Table of minimum direct gap and formation energy for crystals that contain barium

VASP was used with TPSS to calculate the minimum direct gap and formation energy of 9 crystals that contain barium. The table gives the results.

| crystal | structure | minimum direct gap (eV) | formation energy (eV/atom) |
|---|---|---|---|
| BaCaZr2O6 | Amm2 | 3.831 | −3.31 |
| Ba3HfTi2O9 | Amm2 | 2.812 | −3.29 |
| Ba2ScTaO6 | P4/mmm | 1.260 | −3.22 |
| Ba2TaGaO6 | P4/mmm | 1.738 | −2.78 |
| Ba2TaBiO6 | Fm-3m | 2.638 | −2.59 |
| Ba2TaSbO6 | Fm-3m | 1.763 | −2.58 |
| Ba2TaAsO6 | Fm-3m | 2.344 | −2.53 |
| BaTaNO2 | P4/mmm | 0.387 | −2.37 |
| BaPbAsBr | Pmm2 | 1.161 | −0.85 |

Crystals with a larger minimum direct gap mostly have a lower formation energy. Check Ba2TaAsO6 and Ba2ScTaO6 for yourself. Ba2TaAsO6 has the larger minimum direct gap (2.344 eV, against 1.260 eV for Ba2ScTaO6), yet its formation energy (−2.53 eV/atom) is higher than that of Ba2ScTaO6 (−3.22 eV/atom). Split the table in two. The 6 crystals that contain tantalum average 1.688 eV in minimum direct gap. The others average 2.601 eV. The minimum direct gap is largest for BaCaZr2O6 and smallest for BaTaNO2. The values are 3.831 eV and 0.387 eV.